A table of crystals that contain zinc with their density, longitudinal speed of sound and Young's modulus

Here are 10 crystals that contain zinc together with their density, longitudinal speed of sound and Young's modulus. These values are calculated, not measured: the method is Stillinger-Weber, and the program is LAMMPS.

| crystal | structure | density (g/cm³) | longitudinal speed of sound (km/s) | Young's modulus (GPa) |
|---|---|---|---|---|
| Zn2Cd9HgS12 | Cm | 4.99 | 4.79 | 95 |
| ZnCd4HgS6 | Pm | 5.24 | 4.59 | 88 |
| ZnCd2TeSeS | Pmn2_1 | 5.45 | 4.28 | 77 |
| ZnCdHgS3 | Imm2 | 5.69 | 4.38 | 75 |
| ZnHg4S5 | R3m | 7.13 | 3.96 | 71 |
| Zn2CdHg5Se4S4 | Amm2 | 6.98 | 3.76 | 68 |
| Zn2CdTe3 | Cmc2_1 | 5.75 | 3.63 | 53 |
| ZnHg4Se5 | R3m | 7.79 | 3.23 | 53 |
| ZnCdHgTe3 | Cm | 6.60 | 3.24 | 47 |
| ZnCdHg3Te4Se | Cm | 7.24 | 3.10 | 47 |

In most rows, the longitudinal speed of sound is higher when the Young's modulus is higher. This is a tendency rather than a strict rule. A departure from this is found for ZnCd2TeSeS and ZnCdHgS3. Although the Young's modulus of ZnCd2TeSeS is higher (77 GPa versus 75 GPa), its longitudinal speed of sound is lower (4.28 km/s versus 4.38 km/s). If we pick out the 6 crystals that contain sulfur, their mean longitudinal speed of sound is 4.29 km/s, compared with 3.30 km/s for the remaining ones. Reading down the longitudinal speed of sound column, Zn2Cd9HgS12 has the highest value at 4.79 km/s, and ZnCdHg3Te4Se has the lowest at 3.10 km/s.

Calculations like these do not show whether all of these crystals can be made, and some of them exist only on paper.